Here we have 11 crystals of space group Imma, and the table gives their density, mean nearest-neighbour distance and density of states near the Fermi level as we calculate them with PBEsol in GPAW. We don't compute the mean atomic mass. It follows directly from the chemical formula.

```
crystal  density (g/cm³)  mean nearest-neighbour distance (Å)  DOS within 0.2 eV of the Fermi level (states/eV per atom)  mean atomic mass (u)
ZrVW                10.6                               2.7721                                                        1.2                 108.7
ZrTaW               13.4                               2.8435                                                        1.1                 152.0
LaCoO3               7.4                               2.0166                                                        0.7                  49.2
FeCo                 8.6                               2.4221                                                        0.7                  57.4
CaLi2                1.1                               3.0619                                                        0.7                  18.0
WMo                 15.0                               2.7198                                                        0.5                 139.9
Sn                   7.4                               3.0111                                                        0.5                 118.7
MgZnNi               5.9                               2.5575                                                        0.4                  49.5
LiAuIr              12.6                               2.6806                                                        0.4                 132.0
AlGaSe3              5.2                               2.4452                                                        0.2                  66.7
AlGaS3               3.6                               2.3085                                                        0.1                  38.6
```

When the density goes up, the mean atomic mass mostly goes up with it. Not every pair follows it. LaCoO3 has a density of 7.4 g/cm³ and AlGaSe3 one of 5.2 g/cm³, but the mean atomic mass of LaCoO3 is 49.2 u, which is lower than the 66.7 u of AlGaSe3. The volume per atom settles it: 21.4 Å³ for AlGaSe3 and 11.0 Å³ for LaCoO3. Density divides the mean atomic mass by that volume, so even with heavier atoms, AlGaSe3 ends up the less dense of the two. We get a mean density of 13.0 g/cm³ for the 3 crystals that contain tungsten and 6.5 g/cm³ for all the others. WMo has the highest density in the table, 15.0 g/cm³, and CaLi2 has the lowest, 1.1 g/cm³.